**Table of crystals that contain zinc with band gap, mean nearest-neighbour distance and density**

I computed band gap, mean nearest-neighbour distance and density for 7 crystals that contain zinc with PBE, using the unnamed plane-wave code. The results are in the table.

```
crystal             band gap (eV)  mean nearest-neighbour distance (Å)  density (g/cm³)
ZnGa2O4 (spinel)              2.3                                2.004            5.923
BaCaZnN2 (Cmcm)               0.8                                2.110            4.535
MgZn2O3 (P-3m1)               1.7                                2.144            5.635
Zn2Sn3O5 (R-3m)               0.0                                2.347            6.803
Zn2CdHgSe4 (Pm)               0.1                                2.535            5.894
ZnCdSn2PbS5 (I4mm)            0.0                                2.590            5.546
CaZnGaPt (R3m)                0.0                                2.683            7.250
```

Mean band gap: 1.3 eV for the 3 crystals that contain oxygen, 0.2 eV for the rest. A larger mean nearest-neighbour distance tends to go with a smaller band gap, though not in every case. Compare MgZn2O3 and BaCaZnN2. The mean nearest-neighbour distance of MgZn2O3 is larger (2.144 Å against 2.110 Å), but its band gap, 1.7 eV, is larger than that of BaCaZnN2, 0.8 eV.